Table: lattice parameters a for crystals of space group I-42d

Runs with PBEsol+D3(BJ) in GPAW 26.7.0 give the lattice parameters a of 9 crystals of space group I-42d shown below. The atomic mass column needs no calculation. Each value derives from the formula.

| crystal | mean atomic mass (u) | a (Å) |
|---|---|---|
| GaAlP2 | 39.66 | 5.4358 |
| ZnSnP2 | 61.51 | 5.5676 |
| AgGaS2 | 60.43 | 5.6208 |
| MgSiP2 | 28.58 | 5.7111 |
| MgGeP2 | 39.72 | 5.7326 |
| ZnSnAs2 | 83.48 | 5.7784 |
| AlAgSe2 | 73.20 | 5.8564 |
| AlAuTe2 | 119.79 | 6.1420 |
| AlAgTe2 | 97.51 | 6.2042 |

As a rule, where the lattice parameter a is larger, the mean atomic mass is higher too. Compare MgSiP2 with ZnSnP2: the lattice parameter a of MgSiP2 is larger at 5.7111 Å (against 5.5676 Å), but its mean atomic mass of 28.58 u is lower than the 61.51 u of ZnSnP2. The lattice parameter a is largest for AlAgTe2, at 6.2042 Å, and smallest for GaAlP2, at 5.4358 Å.